We consider 6 crystals with the wurtzite structure. Their lattice parameter c and elastic constant C13, given in the table, are results of PBE+D4 calculations carried out in CP2K 2026.2.

```
crystal  c (Å)  C13 (GPa)
CdSe      7.10         36
CuI       7.02         27
InP       6.85         36
AlP       6.32         43
CuCl      6.27         43
BP        5.25         21
```

In this table, the elastic constant C13 and the lattice parameter c show no clear relation to each other.